Using VASP at the LDA level, we obtain the net spin moment per atom, density of states near the Fermi level and work function of 6 films with (10-10) faces, listed in the table. A relaxation with PBE precedes these calculations and fixes the structures.

```
crystal,crystal structure,film,net moment per atom (μB),DOS within 0.2 eV of the Fermi level (states/eV per atom),work function (eV)
Fe2Ni(10-10),–,"10 Å, Fe at the surface",1.967,1.3,4.6
Fe4Ni3Ru2(10-10),–,"10 Å, Ru at the surface",1.354,1.6,5.1
Mn2Fe4Ni3(10-10),–,"10 Å, Mn at the surface",2.173,1.4,4.2
FeBC(10-10),P6_3mc,4.7 Å,0.798,0.6,5.1
Ni(10-10),hcp,17.2 Å,0.634,2.1,5.3
MnFeTe2(10-10),P-3m1,14.4 Å,1.218,0.8,4.9
```

Among the crystals, Mn2Fe4Ni3(10-10) reaches the largest net spin moment per atom with 2.173 μB, while Ni(10-10) shows the smallest net spin moment per atom with 0.634 μB. Crystals with a larger work function mostly have a smaller net spin moment per atom. Fe4Ni3Ru2(10-10) departs from this tendency. Its work function is larger than that of MnFeTe2(10-10) (5.1 eV against 4.9 eV), but its net spin moment per atom is larger (1.354 μB against 1.218 μB).